The table below contains 16 point defects in crystals that contain germanium, together with their substitution energy and distance to the site's neighbours as calculated in UPET with PET-OMat-S.

| crystal | crystal structure | defect | substitution energy (eV) | mean distance to neighbours (Å) |
|---|---|---|---|---|
| SiGeO4 | Cmmm | B-doped, cell of 24 atoms | 4.879 | 2.005 |
| Si6Ge5Sn | P3m1 | Co-doped, cell of 36 atoms | 1.712 | 2.304 |
| Si3Ge5 | R3m | Mn-doped, cell of 32 atoms | 1.693 | 2.411 |
| NbWSi3Ge | Pm | Sb-doped, cell of 24 atoms | 1.361 | 2.790 |
| Si5Ge7 | P3m1 | Sb-doped, cell of 36 atoms | 0.641 | 2.653 |
| Ge | diamond | In-doped, cell of 32 atoms | 0.637 | 2.621 |
| ZrPtGe | half-Heusler | Ti-doped, cell of 24 atoms | 0.526 | 2.606 |
| GeSe2 | I-42d | Te-doped, cell of 48 atoms | 0.408 | 2.600 |
| Ti2Si3Ge | C2 | Hf-doped, cell of 36 atoms | 0.344 | 2.774 |
| YCo2Ge2 | I4/mmm | Fe-doped, cell of 25 atoms | 0.288 | 2.325 |
| Si2Ge | Cm | As-doped, cell of 36 atoms | 0.226 | 2.461 |
| SiGe3 | P3m1 | As-doped, cell of 32 atoms | 0.157 | 2.546 |
| Ni8Ge | I4/mmm | Cu-doped, cell of 27 atoms | 0.123 | 2.505 |
| Cu2GeS3 | Imm2 | In-doped, cell of 30 atoms | −0.582 | 2.501 |
| Si4Ge2SnC3 | R3m | P-doped, cell of 30 atoms | −0.971 | 2.268 |
| Si2Ge2SnC | Cm | P-doped, cell of 36 atoms | −2.392 | 2.451 |

The distance to the site's neighbours ranges from 2.005 Å for B-doped SiGeO4 to 2.790 Å for Sb-doped NbWSi3Ge. There is no clear tendency linking the substitution energy to the distance to the site's neighbours here. The defects are neutral, and their energies refer to atoms exchanged with the pure elements.